**Density, formation energy and lattice parameter a of crystals of space group P4/mmm that contain sulfur**

I calculated the density, formation energy and lattice parameter a of 10 crystals of space group P4/mmm that contain sulfur with revTPSS, running VASP 6.6.1, and set out the values in the table below.

```
crystal	density (g/cm³)	formation energy (eV/atom)	a (Å)
Hg4TeSe2S	9.62	-0.03	4.1012
Ge4TeSe2S	5.59	-0.18	4.0079
Ge2SeS	5.18	-0.23	3.8730
Ge4Se3S	5.41	-0.24	3.9320
SnPbTeS	6.81	-0.33	4.3887
Sn2SeS	5.64	-0.47	4.1716
Sn4Se3S	5.92	-0.48	4.1889
Cd2SeS	6.45	-0.50	3.9420
Pb4TeSe2S	8.01	-0.50	4.3888
Pb4Se3S	8.04	-0.57	4.3090
```

The highest density in the table belongs to Hg4TeSe2S and the lowest to Ge2SeS. Looking down the table, I see that the crystals with a higher density mostly show a larger lattice parameter a too. Consider Hg4TeSe2S and SnPbTeS. The density is 9.62 g/cm³ for Hg4TeSe2S and 6.81 g/cm³ for SnPbTeS, so Hg4TeSe2S has the higher density. Its lattice parameter a, however, is smaller: 4.1012 Å, as against 4.3887 Å. Cd2SeS and Sn2SeS also run against the tendency: the density is 6.45 g/cm³ for Cd2SeS and 5.64 g/cm³ for Sn2SeS, yet the lattice parameter a is 3.9420 Å for Cd2SeS and 4.1716 Å for Sn2SeS, so the lattice parameter a of Cd2SeS is smaller. Averaged over the 3 crystals that contain germanium, the density is 5.39 g/cm³. For the remaining crystals the mean is 7.21 g/cm³. Going down the group in the series Ge4Se3S 5.41 g/cm³, Sn4Se3S 5.92 g/cm³, Pb4Se3S 8.04 g/cm³, I find that the density increases at every step.

Whether all of these crystals can be synthesised is not something these calculations reveal, and some of them exist only on paper.